For 17 nitrogen vacancies, the table gives the outward shift of the neighbours and density of states near the Fermi level obtained from r2SCAN calculations in the unnamed code.

```
crystal     crystal structure                                                                 defect  mean outward shift of neighbours (Å)  DOS within 0.4 eV of the Fermi level (states/eV per atom)
WN                   wurtzite                                            N vacancy, cell of 35 atoms                                -0.099                                                       0.63
HfN                    I4/mmm  N vacancy, +0.75% biaxial strain in the (001) plane, cell of 31 atoms                                -0.043                                                       0.30
Zr2Hf2NbN5                R3m                    N vacancy (next to 3 Nb and 3 Zr), cell of 39 atoms                                -0.040                                                       0.33
RuMo2N3                Cmc2_1                    N vacancy (next to 5 Mo and 1 Ru), cell of 35 atoms                                -0.028                                                       0.47
WMoN2                  Pmc2_1                     N vacancy (next to 2 Mo and 4 W), cell of 31 atoms                                -0.017                                                       0.37
MoN                    P6_3mc                              N vacancy (site 2 of 2), cell of 47 atoms                                -0.001                                                       0.37
ZrHf3Nb4N8              P-6m2                    N vacancy (next to 3 Hf and 3 Nb), cell of 31 atoms                                 0.004                                                       0.37
Hf2TiNb3N6               P3m1                              N vacancy (site 5 of 6), cell of 47 atoms                                 0.011                                                       0.31
ZrHfN2                     Pm                              N vacancy (site 1 of 6), cell of 23 atoms                                 0.025                                                       0.31
Zr2Hf4C3N3                 Cm                              N vacancy (site 3 of 3), cell of 23 atoms                                 0.037                                                       0.23
Hf5TaCN5                 P3m1                              N vacancy (site 3 of 5), cell of 35 atoms                                 0.043                                                       0.28
ZrHf5TiN7                 R3m                              N vacancy (site 7 of 7), cell of 41 atoms                                 0.065                                                       0.32
Zr2HfTiN4                P2/m              N vacancy (next to 1 Hf, 2 Ti and 3 Zr), cell of 31 atoms                                 0.067                                                       0.36
HfTi2CN2                 Imm2                              N vacancy (site 1 of 2), cell of 29 atoms                                 0.074                                                       0.33
ScN                 rock salt                                            N vacancy, cell of 53 atoms                                 0.083                                                       0.08
YSc4N5                 I4/mmm                     N vacancy (next to 5 Sc and 1 Y), cell of 49 atoms                                 0.093                                                       0.10
Ga2AsN                     Cm                              N vacancy (site 1 of 4), cell of 31 atoms                                 0.103                                                       0.10
```

Of all entries, the N vacancy in Ga2AsN shows the largest outward shift of the neighbours and the N vacancy in WN the smallest, with 0.103 Å and -0.099 Å respectively. Where the density of states near the Fermi level is higher, the outward shift of the neighbours is usually smaller. The tendency does not hold for the N vacancy in Zr2HfTiN4 and the N vacancy in HfN. Of the two, the N vacancy in Zr2HfTiN4 has the higher density of states near the Fermi level (0.36 states/eV per atom against 0.30 states/eV per atom), while its outward shift of the neighbours is larger: 0.067 Å against -0.043 Å.